Computed minimum direct gap and mean nearest-neighbour distance for crystals that contain arsenic

In a series of unnamed-code calculations with rVV10, the minimum direct gap and mean nearest-neighbour distance were determined for 10 crystals that contain arsenic, and the table summarizes the outcome. The column giving the mean atomic mass is determined by the formula of each crystal rather than by the calculations.

\begin{tabular}{lrrrr}
\hline
crystal & structure & mean atomic mass (u) & minimum direct gap (eV) & mean nearest-neighbour distance (Å) \\
\hline
AlB3As2N2 & Pmm2 & 29.66 & 1.03 & 1.6386 \\
PbAs2Te2O2 & R-3m & 92.03 & 0.54 & 2.6231 \\
AsS2 & C2/m & 46.35 & 1.16 & 2.2273 \\
B2AsN & Amm2 & 27.64 & 0.78 & 1.6204 \\
Cd2AsPSe6 & R3 & 80.45 & 0.81 & 2.4143 \\
Sn2AsPCl2 & Pm & 69.04 & 1.24 & 2.4796 \\
Ge2As2Te5 & P-3m1 & 103.68 & 0.41 & 2.9598 \\
GeAs2Te2S2 & R3m & 77.40 & 0.43 & 2.7296 \\
ScPbAsBr2 & P-6m2 & 97.38 & 0.80 & 2.9005 \\
BiSbAs2O8 & Pm & 50.71 & 3.09 & 1.7919 \\
\hline
\end{tabular}

A general tendency emerges from the data, in that a higher mean atomic mass is usually found in crystals with a larger mean nearest-neighbour distance. One pair that departs from this trend is AsS2 and BiSbAs2O8. Although the mean nearest-neighbour distance of AsS2 is larger (2.2273 Å compared with 1.7919 Å), its mean atomic mass of 46.35 u is lower than the 50.71 u found for BiSbAs2O8.